**Densities of crystals that contain copper**

I calculated the densities of 19 crystals that contain copper with PBE. The program used was VASP 6.6.1. The results are collected in the table. The mean atomic mass is not a calculated result. It follows directly from the chemical formula.

| crystal | structure | mean atomic mass (u) | density (g/cm³) |
|---|---|---|---|
| CuAu2Rh5 | P1 | 122 | 13.6 |
| Cu2W | P4/mmm | 104 | 11.9 |
| In3Cu | P4mm | 102 | 5.1 |
| Cu3Au | Cu3Au type | 97 | 11.9 |
| Cu6Au2H | P4/mmm | 86 | 11.7 |
| CaCu4Bi | F-43m | 84 | 8.1 |
| CdCu3Mo | Pm-3m | 80 | 6.4 |
| GaCuSe2 | P4/mmm | 73 | 6.4 |
| Cu5Mo | P-6m2 | 69 | 8.9 |
| Na3CuBi | Pm-3m | 68 | 2.7 |
| Ga2Cu | P4/mmm | 68 | 7.0 |
| Ni2Cu | P-6m2 | 60 | 8.9 |
| AlCu5 | P-6m2 | 57 | 7.6 |
| Cu6O | Fm-3m | 57 | 6.3 |
| Cu3N | ReO3 type | 51 | 6.0 |
| Cu3C | ReO3 type | 51 | 5.9 |
| Al2Cu | antifluorite | 39 | 4.0 |
| Al4Cu | P6/mmm | 34 | 2.5 |
| CuH2 | CdI2 type | 22 | 4.0 |

The density ranges from 2.5 g/cm³ for Al4Cu to 13.6 g/cm³ for CuAu2Rh5. Crystals with a higher mean atomic mass tend to have a higher density as well. This is a general trend and not a strict rule. One exception can be seen when In3Cu is compared with Ni2Cu. In3Cu has the higher mean atomic mass, 102 u against 60 u. But its density is lower, 5.1 g/cm³ against 8.9 g/cm³. Heavier atoms would make In3Cu denser. Its atoms, however, take up more room than those of Ni2Cu. The volumes per atom are 33.22 Å³ and 11.23 Å³. Because density is mean atomic mass divided by volume per atom, In3Cu ends up less dense. Compare Cu5Mo and Na3CuBi. Their mean atomic mass is almost the same, 69 u and 68 u. Their density is not, with 8.9 g/cm³ for Cu5Mo and 2.7 g/cm³ for Na3CuBi.

The calculated volumes come from PBE. They are usually slightly larger than measured. The densities are therefore slightly low.